## Elastic constant C13 and elastic constant C33 calculated for crystals that contain titanium

Calculations with PET-MAD-S 1.6, run in UPET, gave the elastic constant C13 and elastic constant C33 of 9 crystals that contain titanium, which are listed in the table.

```json
[
  {"crystal": "Cs2TiAg2Se4", "structure": "P4_2/mcm", "C13 (GPa)": 15.1, "C33 (GPa)": 35},
  {"crystal": "TiAg4Se4", "structure": "I-42m", "C13 (GPa)": 36.1, "C33 (GPa)": 51},
  {"crystal": "TiZnCu2Se4", "structure": "I-42m", "C13 (GPa)": 58.6, "C33 (GPa)": 83},
  {"crystal": "TiZnCu2S4", "structure": "I-42m", "C13 (GPa)": 71.8, "C33 (GPa)": 98},
  {"crystal": "TiSiGe2", "structure": "P-4m2", "C13 (GPa)": 65.5, "C33 (GPa)": 114},
  {"crystal": "TiWCO", "structure": "R3m", "C13 (GPa)": 120.4, "C33 (GPa)": 188},
  {"crystal": "Ti2AlCu", "structure": "P3m1", "C13 (GPa)": 73.1, "C33 (GPa)": 206},
  {"crystal": "TiTaAl2", "structure": "P3m1", "C13 (GPa)": 63.1, "C33 (GPa)": 268},
  {"crystal": "HfTi2Nb2N5", "structure": "R-3m", "C13 (GPa)": 190.6, "C33 (GPa)": 376}
]
```

On the whole, the elastic constant C33 was higher where the elastic constant C13 was higher, although the tendency was not strict. TiZnCu2S4 did not follow this tendency. Its elastic constant C13 was higher than that of TiTaAl2 (71.8 GPa against 63.1 GPa), yet its elastic constant C33 was lower, at 98 GPa against 268 GPa. HfTi2Nb2N5 gave the highest elastic constant C13 of all the crystals listed (190.6 GPa), and Cs2TiAg2Se4 gave the lowest elastic constant C13 (15.1 GPa). The 3 crystals that contain selenium had a mean elastic constant C13 of 36.6 GPa, against 97.4 GPa for the remaining crystals.